Calculated Young's modulus, elastic constant C11, maximum zone-centre phonon frequency without LO shift and elastic constant C44 for crystals that contain molybdenum

We ran PET-OMAD-S calculations in UPET 0.3.1 for 8 crystals that contain molybdenum. The table shows the resulting Young's modulus, elastic constant C11, maximum zone-centre phonon frequency without LO shift and elastic constant C44.

```
crystal   structure  Young's modulus (GPa)  C11 (GPa)  max. phonon at Γ, no LO shift (cm⁻¹)  C44 (GPa)
CaMoO4       I4_1/a                     92      140.9                                862.46       32.7
Al3Mo2       I4/mmm                    155      179.5                                374.21       76.7
NaMoSO          R3m                    127      182.0                                497.19       42.5
MoSb        WC type                    190      191.9                                258.99      141.9
MoSi2        P6_222                    328      385.4                                402.92      127.0
ZrTiMoN3       I4mm                    243      414.0                                594.31       38.6
HfMo2N3       P-3m1                    308      467.8                                605.15      162.7
MoO3      ReO3 type                    293      559.6                                547.42       62.6
```

Compare the Young's modulus and elastic constant C11 columns. Mostly, where the Young's modulus is higher, the elastic constant C11 is higher too. Take MoSi2 and MoO3. The Young's modulus of MoSi2 is higher (328 GPa vs. 293 GPa), but its elastic constant C11 is lower (385.4 GPa vs. 559.6 GPa). This goes against the trend. MoO3 has the highest elastic constant C11 in the table, with 559.6 GPa. CaMoO4 has the lowest elastic constant C11, with 140.9 GPa.